Each row of the table is one of 12 single layers, and the columns give the electron affinity and mean nearest-neighbour distance. These values were obtained by calculation with WC in SIESTA.

| crystal | electron affinity (eV) | mean nearest-neighbour distance (Å) |
|---|---|---|
| Sn2CO2 | 6.2 | 2.0512 |
| SnSe2 | 5.3 | 2.7384 |
| WMoSe4 | 5.1 | 2.5598 |
| CrClO | 5.0 | 2.0815 |
| BiSb5Se9 | 5.0 | 2.8473 |
| Sb2Se3 | 4.9 | 2.8497 |
| GaInSe2 | 4.9 | 2.5740 |
| PtSnSe4 | 4.7 | 2.5693 |
| CdHgBr4 | 4.5 | 2.7911 |
| BiBr3 | 4.3 | 2.8916 |
| BiSbCl6 | 4.2 | 2.6918 |
| AlClO | 1.8 | 2.0224 |

- Start by finding the ends of the range. Sn2CO2 has the largest electron affinity in the table, 6.2 eV, and AlClO has the smallest electron affinity, 1.8 eV.
- Knowing the mean nearest-neighbour distance of a crystal in this table tells you little about its electron affinity.
- The 3 crystals that contain chlorine have a mean electron affinity of 3.7 eV. For the others the mean is 5.0 eV.